## Lattice parameter a, density of states near the Fermi level and lattice parameter b across crystals of space group Cmmm that contain molybdenum

This brief covers 9 crystals of space group Cmmm that contain molybdenum. The lattice parameter a, density of states near the Fermi level and lattice parameter b in the table come from my PBE calculations in ABINIT. The mean atomic mass is not a calculated result. It follows directly from the formula.

| crystal | a (Å) | DOS within 0.2 eV of the Fermi level (states/eV per atom) | b (Å) | mean atomic mass (u) |
|---|---|---|---|---|
| TaMo | 3.2333 | 0.722 | 4.67 | 138.45 |
| NbMo | 3.2295 | 0.631 | 4.60 | 94.43 |
| TaMo3 | 3.1959 | 0.478 | 4.56 | 117.20 |
| NbMo3 | 3.1926 | 0.512 | 4.53 | 95.19 |
| TiMo3 | 3.1618 | 0.902 | 4.53 | 83.93 |
| W5Mo | 3.1776 | 0.501 | 4.50 | 169.19 |
| WMo | 3.1745 | 0.535 | 4.49 | 139.90 |
| AgMo3 | 3.2014 | 0.690 | 4.41 | 98.93 |
| AgMo | 3.3601 | 0.733 | 4.14 | 101.91 |

AgMo has the largest lattice parameter a here (3.3601 Å), while TiMo3 has the smallest (3.1618 Å). Sorting by density of states near the Fermi level does not bring the lattice parameter a into any recognisable order.